Distance to the site's neighbours, substitution energy and change in volume per atom for a set of chlorine-doped crystals

Each row of the table below is one of 9 chlorine-doped crystals. The columns give the distance to the site's neighbours, substitution energy and change in volume per atom, which we calculated with SevenNet-0 in SevenNet.

| crystal | crystal structure | defect | mean distance to neighbours (Å) | substitution energy (eV) | change in volume (%) |
|---|---|---|---|---|---|
| YScSiO5 | C2 | Cl-doped, cell of 32 atoms | 2.0865 | 4.19 | 2.32 |
| ZrP2O7 | Pa-3 | Cl-doped, cell of 40 atoms | 2.1248 | 3.67 | −0.81 |
| RuO2 | Pa-3 | Cl-doped, cell of 24 atoms | 2.2364 | 2.55 | 4.25 |
| RhO2 | P4_2/mnm | Cl-doped, cell of 24 atoms | 2.2630 | 1.62 | 3.93 |
| Be3CuO4 | Amm2 | Cl-doped, cell of 32 atoms | 2.1510 | 1.46 | 4.60 |
| CdS | P6_3mc | Cl-doped, cell of 48 atoms | 2.8091 | −0.61 | 0.77 |
| BaIr2B2 | I4/mmm | Cl-doped, cell of 25 atoms | 2.9405 | −0.66 | 2.34 |
| Li5CuSO2 | P4/mmm | Cl-doped, cell of 36 atoms | 2.7888 | −0.68 | 0.13 |
| Cs3TaO8 | I-42m | Cl-doped, cell of 24 atoms | 2.5485 | −0.72 | 11.33 |

The distance to the site's neighbours and the substitution energy tended to move in opposite directions. Crystals whose distance to the site's neighbours was larger mostly had a substitution energy that was lower. The trend breaks for Cl-doped CdS and Cl-doped Cs3TaO8. Although the distance to the site's neighbours of Cl-doped CdS is larger (2.8091 Å, compared with 2.5485 Å for Cl-doped Cs3TaO8), the substitution energy of Cl-doped CdS is higher (−0.61 eV, compared with −0.72 eV). The substitution energy was highest for Cl-doped YScSiO5 at 4.19 eV and lowest for Cl-doped Cs3TaO8 at −0.72 eV. With a distance to the site's neighbours of 2.1248 Å, Cl-doped ZrP2O7 was almost level with Cl-doped Be3CuO4 at 2.1510 Å. The substitution energy, however, was 3.67 eV for Cl-doped ZrP2O7 and 1.46 eV for Cl-doped Be3CuO4.